# Crystals of space group P4/mmm: maximum atomic spin moments

We compute the maximum atomic spin moments of 9 crystals of space group P4/mmm with PBE, using Quantum ESPRESSO, and collect the results in the table. We take the crystal structures as relaxed with PBEsol and do not relax them again. We derive the mean atomic mass from the formula, not from the calculations.

```
crystal   max. spin moment of an atom (μB)  mean atomic mass (u)
Mn2NiHg3                             3.753                128.39
NiPt                                 0.715                126.89
MnPt                                 3.485                125.01
NiAg                                 0.339                 83.28
FeAg                                 2.871                 81.86
MnPd                                 3.669                 80.68
VCo4Ru5                              1.516                 79.20
MnFeCo2                              1.621                 57.16
MnNi                                 2.722                 56.82
```

- The maximum atomic spin moment reaches its maximum for Mn2NiHg3 (3.753 μB) and its minimum for NiAg (0.339 μB).
- The maximum atomic spin moment does not follow the mean atomic mass in any clear way here.
- The series MnNi 2.722 μB, MnPd 3.669 μB, MnPt 3.485 μB shows no steady trend in the maximum atomic spin moment down the group.
- Compare NiPt and MnPt: the mean atomic mass is almost equal (126.89 u, 125.01 u), whereas the maximum atomic spin moment differs clearly (0.715 μB, 3.485 μB).
- Averaged over the 5 crystals that contain manganese, the maximum atomic spin moment comes to 3.050 μB, against 1.360 μB for the rest.